# Computed density, minimum optical phonon frequency, mean nearest-neighbour distance and maximum zone-centre phonon frequency without LO shift in crystals of space group R-3m

This table holds 13 crystals of space group R-3m. The density, minimum optical phonon frequency, mean nearest-neighbour distance and maximum zone-centre phonon frequency without LO shift shown for each were calculated with MACE-MPA-0 in MACE 0.3.16.

| crystal | density (g/cm³) | min. optical phonon at Γ (cm⁻¹) | mean nearest-neighbour distance (Å) | max. phonon at Γ, no LO shift (cm⁻¹) |
|---|---|---|---|---|
| SrSn2As2 | 5.5 | 56 | 2.89 | 176 |
| Al2Cu3Ru3 | 8.4 | 51 | 2.56 | 291 |
| Fe3Bi3S8 | 5.7 | 32 | 2.41 | 266 |
| Li2FeIrO4 | 6.8 | -34 | 2.10 | 541 |
| CaCN2 | 2.2 | 232 | 1.55 | 2050 |
| Ta5CN4 | 14.6 | -62 | 2.19 | 584 |
| NaLaO2 | 4.9 | 97 | 2.50 | 403 |
| TiCo4Mo | 8.5 | 63 | 2.46 | 350 |
| CsTe2Se6 | 4.4 | -38 | 2.73 | 194 |
| Hg4SnS5 | 8.0 | -108 | 2.78 | 204 |
| Al4Cu | 3.7 | 76 | 2.70 | 278 |
| AuPt | 19.5 | 61 | 2.83 | 151 |
| CuRu | 10.4 | 120 | 2.64 | 208 |

No crystal in the table has a mean nearest-neighbour distance above that of SrSn2As2 (2.89 Å) or below that of CaCN2 (1.55 Å). In most cases, the crystals whose maximum zone-centre phonon frequency without LO shift is higher are those whose mean nearest-neighbour distance is smaller. There are exceptions, such as Al2Cu3Ru3 and Fe3Bi3S8: Al2Cu3Ru3 has the higher maximum zone-centre phonon frequency without LO shift (291 cm⁻¹ against 266 cm⁻¹), yet its mean nearest-neighbour distance is larger (2.56 Å against 2.41 Å). Imaginary phonon frequencies appear in the table as negative values. Whenever one turns up, we can conclude that the structure is not stable in this form.